The table lists the density of states near the Fermi level, surface energy and work function of 21 films with (11-20) faces that contain tin, calculated with PBEsol in GPAW.

| crystal | crystal structure | film | DOS within 0.2 eV of the Fermi level (states/eV per atom) | surface energy (J/m²) | work function (eV) |
|---|---|---|---|---|---|
| K2Sn2TeC(11-20) | P3m1 | 5.7 Å | 0.25 | 0.09 | 2.1 |
| AgAu2Sn(11-20) | P-6m2 | 8.4 Å | 0.26 | 0.56 | 4.3 |
| Si3GeSnC3(11-20) | P3m1 | 8.4 Å | 0.27 | 1.13 | 4.7 |
| ZnSnN2(11-20) | P-6m2 | 5.4 Å | 0.31 | 1.09 | 4.7 |
| Ge4SnC(11-20) | P3m1 | 7.7 Å | 0.33 | 0.47 | 4.3 |
| GeSn3C2(11-20) | P3m1 | 5.7 Å | 0.34 | 0.51 | 4.3 |
| AlAu2Sn(11-20) | P-6m2 | 6.1 Å | 0.35 | 0.90 | 4.5 |
| AlAuSn2(11-20) | P-3m1 | 4.5 Å | 0.36 | 0.66 | 4.4 |
| TaSnS2(11-20) | P6_3/mmc | 8.2 Å | 0.37 | 1.26 | 4.1 |
| LiCdSn(11-20) | P6_3/mmc | 7.2 Å | 0.42 | 0.55 | 4.4 |
| ZnSnSb2(11-20) | R3m | 6.7 Å | 0.48 | 0.53 | 4.9 |
| AuPd2Sn2(11-20) | P3m1 | 4.4 Å | 0.51 | 0.90 | 4.6 |
| CdSnBiSb(11-20) | R3m | 7.0 Å | 0.53 | 0.41 | 4.6 |
| CuSn(11-20) | NiAs type | 4.1 Å | 0.53 | 0.96 | 4.6 |
| CuPtSn2(11-20) | P-3m1 | 8.2 Å | 0.54 | 1.16 | 4.6 |
| NiAuPdSn(11-20) | P3m1 | 8.0 Å | 0.57 | 1.19 | 4.7 |
| ZnSnBi2(11-20) | R3m | 6.9 Å | 0.58 | 0.41 | 4.5 |
| Zr2SnC(11-20) | P6_3/mmc | 5.0 Å | 0.62 | 2.12 | 3.3 |
| ZnNiSn2(11-20) | P-3m1 | 4.2 Å | 0.62 | 0.99 | 4.5 |
| NiSnSb2(11-20) | R3m | 6.3 Å | 0.70 | 0.34 | 4.5 |
| AuSn(11-20) | NiAs type | 6.5 Å | 0.71 | 0.83 | 4.4 |

No clear relation between the density of states near the Fermi level and the work function was found in this table. The density of states near the Fermi level ranged from 0.25 states/eV per atom for K2Sn2TeC(11-20) to 0.71 states/eV per atom for AuSn(11-20). The 3 crystals that contain nickel had a mean density of states near the Fermi level of 0.63 states/eV per atom, compared with 0.43 states/eV per atom for the remainder.